Computed surface energy, mean nearest-neighbour distance and density of states near the Fermi level for a set of films that contain carbon

This table contains 18 films that contain carbon. For each, the surface energy, mean nearest-neighbour distance and density of states near the Fermi level were calculated with PBEsol in the unnamed code.

| crystal | crystal structure | film | surface energy (J/m²) | mean nearest-neighbour distance (Å) | DOS within 0.2 eV of the Fermi level (states/eV per atom) |
|---|---|---|---|---|---|
| WMoSi2C4(11-20) | P3m1 | 6.2 Å | 2.28 | 1.873 | 0.33 |
| ZrV2CN2(11-20) | P3m1 | 9.1 Å | 2.32 | 1.973 | 0.54 |
| Th3B2C3(110) | P2/m | 13.0 Å | 1.18 | 2.021 | 0.37 |
| Ti2CN(11-20) | R-3m | 4.5 Å | 3.64 | 2.068 | 0.42 |
| TiW2CN2(11-20) | P-6m2 | 7.2 Å | 3.58 | 2.071 | 0.56 |
| WMoC(001) | P2_12_12 | 18.1 Å | 3.62 | 2.078 | 0.58 |
| TaWC(11-20) | P3m1 | 6.1 Å | 3.85 | 2.084 | 0.73 |
| TaMoCN(11-20) | P-6m2 | 5.4 Å | 1.22 | 2.089 | 0.31 |
| Ta3CN2(010) | Cm | 5.9 Å | 3.25 | 2.089 | 0.60 |
| HfMoCN(11-20) | P3m1 | 7.4 Å | 2.90 | 2.094 | 0.56 |
| HfTiCN(11-20) | R3m | 4.7 Å | 3.53 | 2.098 | 0.35 |
| Ta2VC3(001) | Immm | 9.2 Å | 3.81 | 2.108 | 0.56 |
| HfTa2NbC4(010) | C2/m | 7.9 Å | 3.64 | 2.147 | 0.36 |
| TaNbC2(010) | R-3m | 9.4 Å | 3.48 | 2.155 | 0.39 |
| Hf3TiC4(110) | P4/mmm | 11.4 Å | 1.88 | 2.207 | 0.16 |
| TiNbAlC(11-20) | P-6m2 | 4.6 Å | 2.77 | 2.220 | 0.76 |
| ZrHf4C5(100) | C2/m | 18.9 Å | 4.23 | 2.235 | 0.32 |
| Ti2InC(11-20) | P6_3/mmc | 7.8 Å | 2.46 | 2.264 | 0.86 |

Ordering the crystals by surface energy gives no recognisable order in the density of states near the Fermi level.